Bulk modulus and shear modulus of crystals that contain sulfur

For this report, 11 crystals that contain sulfur were studied. Their bulk modulus and shear modulus, as calculated with PBE in GPAW, are shown in the table. Unlike the other columns, the mean atomic mass was not calculated in the runs but simply worked out from the formula.

| crystal | structure | mean atomic mass (u) | bulk modulus (GPa) | shear modulus (GPa) |
|---|---|---|---|---|
| BeS | wurtzite | 20.54 | 93 | 64.6 |
| LiAlS2 | R3m | 24.51 | 39 | 19.1 |
| CsLi3S2 | P-3m1 | 36.31 | 7 | 3.1 |
| Zr2SN2 | P6_3/mmc | 48.50 | 161 | 72.6 |
| GeS | rock salt | 52.34 | 64 | 49.5 |
| NaAgS | Pnma | 54.31 | 21 | 9.4 |
| BaCa3S | Pm-3m | 57.92 | 23 | 8.5 |
| InS | Pnnm | 73.44 | 19 | 15.7 |
| CaLu2S4 | spinel | 74.04 | 61 | 15.2 |
| Zr3TeS2 | R32 | 77.57 | 114 | 66.6 |
| WSBr | F-43m | 98.60 | 58 | 35.5 |

Zr2SN2 has the highest bulk modulus in the table (161 GPa), while the lowest bulk modulus belongs to CsLi3S2 (7 GPa). Crystals with a higher shear modulus mostly have a higher bulk modulus as well, although this is a tendency and not a strict rule. LiAlS2 and CaLu2S4 go against this tendency. LiAlS2 has the higher shear modulus of the two (19.1 GPa against 15.2 GPa), but its bulk modulus (39 GPa) is lower than that of CaLu2S4 (61 GPa).